**Project table of films with (110) faces with surface energy, density of states near the Fermi level and mean nearest-neighbour distance**

The table below lists the surface energy, density of states near the Fermi level and mean nearest-neighbour distance of 7 films with (110) faces, all calculated with PBE in the unnamed plane-wave code.

| crystal | crystal structure | film | surface energy (J/m²) | DOS within 0.2 eV of the Fermi level (states/eV per atom) | mean nearest-neighbour distance (Å) |
|---|---|---|---|---|---|
| Li2PtSb(110) | F-43m | 18.0 Å | 0.61 | 0.32 | 2.67 |
| In2Au(110) | antifluorite | 11.8 Å | 0.52 | 0.42 | 2.88 |
| HfTiSi4(110) | F222 | 8.5 Å | 2.10 | 0.61 | 2.54 |
| In2Ni3Bi2(110) | C2/m | 4.0 Å | 0.69 | 0.70 | 2.55 |
| VNi4Mo(110) | C2/m | 9.8 Å | 2.79 | 1.01 | 2.46 |
| Co(110) | fcc | 5.0 Å | 2.47 | 1.22 | 2.40 |
| NiRu3(110) | Cmc2_1 | 9.0 Å | 2.99 | 1.48 | 2.53 |

No crystal in the table has a mean nearest-neighbour distance above that of In2Au(110) (2.88 Å) or below that of Co(110) (2.40 Å). If you sort by surface energy, you will see the mean nearest-neighbour distance fall as the surface energy rises for most of the crystals, though not for every one. For NiRu3(110) and Co(110) the rule breaks down. The surface energy is 2.99 J/m² for NiRu3(110) and 2.47 J/m² for Co(110), while the mean nearest-neighbour distance is 2.53 Å for NiRu3(110) and 2.40 Å for Co(110), so the mean nearest-neighbour distance of NiRu3(110) is larger.